## A table of minimum direct gap and effective hole mass for crystals of three elements

For this exercise we take 10 crystals of three elements and tabulate their minimum direct gap and effective hole mass, values that were calculated with LDA using SIESTA. Before these calculations, the structures were relaxed with PBEsol, a different method. The mean atomic mass in the table is not a result of the calculations but follows directly from the formula.

```
crystal,minimum direct gap (eV),mean atomic mass (u),hole mass (mₑ)
Al3GaSb4 (P-4m2),0.85,79.71,0.13
Al4GaSb5 (R3m),0.60,78.65,0.12
ZrHfO4 (Pmmm),3.44,55.62,1.93
AlInP2 (P3m1),1.61,50.94,0.29
AlIn2N3 (C2/c),1.00,49.77,0.74
Ga5In2N7 (I-4m2),0.89,48.31,0.28
HfTi2O6 (P-3m1),1.69,41.14,0.65
Sc2GaN3 (P-3m1),1.90,33.61,0.66
ZnCr2O4 (I4_1/amd),1.07,33.34,2.24
Na2CrO4 (Cmcm),2.81,23.14,3.24
```

The minimum direct gap ranges from 0.60 eV for Al4GaSb5 up to 3.44 eV for ZrHfO4. As a rule, though not without exceptions, a larger effective hole mass goes together with a larger minimum direct gap in this table. One exception is ZnCr2O4 compared with Sc2GaN3. Its effective hole mass of 2.24 mₑ exceeds the 0.66 mₑ of Sc2GaN3, while its minimum direct gap of 1.07 eV is smaller than the 1.90 eV of Sc2GaN3.